### Density of states near the Fermi level and elastic constant C11 across crystals of space group Pm-3m

We calculated the density of states near the Fermi level and elastic constant C11 for 6 crystals of space group Pm-3m, using AM05 in VASP 6.6.1, and collected the results in the table that follows.

```
crystal  DOS within 0.2 eV of the Fermi level (states/eV per atom)  C11 (GPa)
La3ZrO                                                       1.015     102.92
Bi                                                           0.551     133.20
La3SnO                                                       0.949     135.37
YB6                                                          0.121     470.07
LaB6                                                         0.128     489.06
TaV3C4                                                       0.535     730.46
```

TaV3C4 comes out with the highest elastic constant C11 in the table, 730.46 GPa, while La3ZrO has the lowest, 102.92 GPa. Looking across the table, a higher elastic constant C11 tends to come with a lower density of states near the Fermi level. An exception is TaV3C4: its elastic constant C11 is higher than that of YB6 (730.46 GPa against 470.07 GPa), yet its density of states near the Fermi level is higher (0.535 states/eV per atom against 0.121 states/eV per atom).